### Formation energy, minimum optical phonon frequency and maximum zone-centre phonon frequency without LO shift of crystals that contain tin

The formation energy, minimum optical phonon frequency and maximum zone-centre phonon frequency without LO shift of 9 crystals that contain tin were calculated with PBEsol in Quantum ESPRESSO 7.5, and the results are collected in the following table. The mean atomic mass in the table is not a result of the calculations but follows directly from the formula.

```
crystal                formation energy (eV/atom)  mean atomic mass (u)  min. optical phonon at Γ (cm⁻¹)  max. phonon at Γ, no LO shift (cm⁻¹)
Cs2SnCl6 (Fm-3m)                            -1.61                 66.36                               46                                 293.8
TiSnPb2O6 (Fm-3m)                           -1.89                 67.70                             -139                                 801.1
Sr2TiSnO6 (I4/m)                            -2.80                 43.78                              -39                                 785.9
LiInSn (half-Heusler)                       -0.24                 80.16                              151                                 227.0
CdSnO3 (R32)                                -1.46                 55.82                               81                                 616.6
Si9Sn (I-4)                                  0.04                 37.15                              119                                 496.6
CaCu2SnSe4 (I-42m)                          -0.61                 75.22                               32                                 230.1
AuSn3 (Cu3Au type)                           0.00                138.28                               14                                 121.5
SnO2 (I-42d)                                -1.33                 50.24                              113                                 792.2
```

There is a general tendency for the maximum zone-centre phonon frequency without LO shift to be lower in crystals whose formation energy is higher, even if not every pair follows it. Si9Sn and LiInSn go against this tendency. Si9Sn has the higher formation energy (0.04 eV/atom against -0.24 eV/atom), yet its maximum zone-centre phonon frequency without LO shift is higher: 496.6 cm⁻¹ against 227.0 cm⁻¹. For the 4 crystals that contain oxygen, the maximum zone-centre phonon frequency without LO shift averages 749.0 cm⁻¹, whereas the remaining crystals have a mean of 273.8 cm⁻¹. Before reading the table further, recall the convention used for phonon frequencies. A negative value stands for an imaginary frequency, so any crystal showing one cannot be stable in the structure that was computed. It should be kept in mind that such calculations cannot tell us whether every one of these crystals can be made. Some are known only on paper.